Calculated maximum gap near the Fermi level and defect formation energy of point defects in crystals that contain scandium

This table collects 11 point defects in crystals that contain scandium together with their maximum gap near the Fermi level and defect formation energy. The values come from calculations with PBEsol, run in VASP 6.6.1.

\begin{tabular}{lrrrr}
\hline
crystal & crystal structure & defect & max. gap near the Fermi level (eV) & defect formation energy (eV) \\
\hline
Sc2AlInO6 & R3 & Sc interstitial, cell of 41 atoms & 2.4 & 1.84 \\
Sc3In2N5 & C2/m & N vacancy (next to 3 In and 3 Sc), cell of 29 atoms & 0.5 & 2.33 \\
ScNbSi2O8 & I-4m2 & Nb-on-Si antisite (site 2 of 2), cell of 36 atoms & 3.0 & 3.27 \\
Y2Sc2InN5 & C2/m & N vacancy (next to 2 Sc and 4 Y), cell of 29 atoms & 0.8 & 3.82 \\
Sc2AlGa2N5 & R-3m & Sc-on-Al antisite, cell of 40 atoms & 0.9 & -1.09 \\
Y3Sc4InN8 & Pmmm & N vacancy (next to 4 Sc and 2 Y), cell of 31 atoms & 0.3 & 3.46 \\
La2LuScO6 & Pm & O vacancy (site 4 of 6), cell of 29 atoms & 2.7 & 6.34 \\
Sc3InN4 & I4/mmm & Sc vacancy (site 1 of 2), cell of 31 atoms & 0.8 & 9.26 \\
Sc3Ga2InN6 & Cm & In-on-Sc antisite (site 2 of 3), cell of 24 atoms & 1.7 & 4.70 \\
ScInN2 & Pmc2\_1 & Sc vacancy, cell of 31 atoms & 1.1 & 10.28 \\
ScGa2InO6 & P3m1 & O vacancy (next to 4 Ga), cell of 29 atoms & 1.0 & 4.73 \\
\hline
\end{tabular}

Knowing the defect formation energy of a crystal here does not tell you much about its maximum gap near the Fermi level. The defect formation energy runs from -1.09 eV for the Sc-on-Al antisite in Sc2AlGa2N5 up to 10.28 eV for the Sc vacancy in ScInN2.

For these defect energies, the defects are neutral and the atoms are exchanged with the pure elements.